**Point defects in crystals that contain carbon: change in volume per atom and distance to the site's neighbours**

Using VASP with LAK, we obtained the change in volume per atom and distance to the site's neighbours of 21 point defects in crystals that contain carbon, listed in the table below.

```
crystal      crystal structure                      defect  change in volume (%)  mean distance to neighbours (Å)
TaNbC                     P3m1                     16.7% V                 -1.87                            2.121
NbSi3C4                   P3m1                       25% N                  5.14                            2.117
Si6SnC                     R3m  Bi-doped, cell of 32 atoms                  0.94                            2.578
Si5Ge3Sn3C5                 Pm                       20% B                  1.36                            1.924
Ti2TaSiC2                P-6m2                       25% W                 -0.33                            2.202
TiNb2C3                  P-3m1                     16.7% N                 -0.42                            2.285
HfTiC2                    C2/m                      25% Nb                  1.13                            2.267
Zr2CS                 P6_3/mmc                      25% Hf                 -1.28                            2.296
Si3C                      P3m1   O-doped, cell of 36 atoms                 -0.93                            2.160
ZrTa5C6                  P-3m1                     16.7% B                  1.44                            2.283
Si7C                      Amm2  Sb-doped, cell of 32 atoms                  2.52                            2.581
NbWSiC                    Pmm2  As-doped, cell of 32 atoms                  0.35                            2.863
Hf2Ta3C5                I4/mmm                       20% O                  0.58                            2.321
Si6Ge5C                     Cm                       20% P                 -3.49                            2.313
Ti4C3N                   Pm-3m   F-doped, cell of 32 atoms                  1.28                            2.328
Zr3Ta2C5                  R-3m                       20% N                 -1.40                            2.344
Si2GeC                    P3m1                       25% B                  1.21                            2.073
Ti4WC5                    R-3m                       20% P                  9.35                            2.515
Si3Ge4Sn3C2               Pmm2                      25% As                  0.82                            2.566
Hf2TiC3                   Immm                     16.7% N                 -1.11                            2.287
Si2Ge2SnC                 P3m1                      25% Ga                  1.33                            2.487
```

The distance to the site's neighbours is largest for As-doped NbWSiC at 2.863 Å and smallest for Si5Ge3Sn3C5 with 20% B at 1.924 Å. Across the table, the change in volume per atom and the distance to the site's neighbours vary without a clear connection.